This table covers 11 crystals that contain tungsten. For each crystal it gives the formation energy, density and mean nearest-neighbour distance. The values come from calculations with SevenNet-0 in SevenNet.

| crystal | structure | formation energy (eV/atom) | density (g/cm³) | mean nearest-neighbour distance (Å) |
|---|---|---|---|---|
| Pt2W | Cmcm | -0.3929 | 20.4 | 2.72 |
| TaW7 | C2/m | -0.1252 | 18.5 | 2.74 |
| TaVW2 | Pmmm | -0.1591 | 15.5 | 2.72 |
| AlW3 | P2/m | -0.0667 | 15.2 | 2.71 |
| WMo | Cmmm | -0.0371 | 14.4 | 2.71 |
| WSiGe | Cm | -0.2060 | 10.8 | 2.63 |
| ZrTiW2C4 | C2/m | -0.5075 | 10.5 | 2.16 |
| Cr2WB3 | C2/m | -0.5525 | 9.6 | 2.00 |
| W2Mo4Si3C3 | P321 | -0.2367 | 9.3 | 2.29 |
| VW2Si6 | Fmmm | -0.4359 | 8.1 | 2.59 |
| Ti3WSi8 | Amm2 | -0.4515 | 5.3 | 2.50 |

As a rule, a larger mean nearest-neighbour distance goes with a higher density in this table. Not every pair follows the trend. For VW2Si6, the mean nearest-neighbour distance is 2.59 Å and the density is 8.1 g/cm³. For ZrTiW2C4, they are 2.16 Å and 10.5 g/cm³. So VW2Si6 has the larger mean nearest-neighbour distance but the lower density.

Compare Ti3WSi8 with Cr2WB3. The mean nearest-neighbour distance is 2.50 Å for Ti3WSi8 and 2.00 Å for Cr2WB3. Ti3WSi8 thus has the larger mean nearest-neighbour distance. Its density is nevertheless lower, with 5.3 g/cm³ versus 9.6 g/cm³. This is another exception. 4 crystals in the table contain silicon. Their mean density is 8.4 g/cm³. The mean for the others is 14.9 g/cm³. Pt2W has the highest density, with 20.4 g/cm³. Ti3WSi8 has the lowest, with 5.3 g/cm³.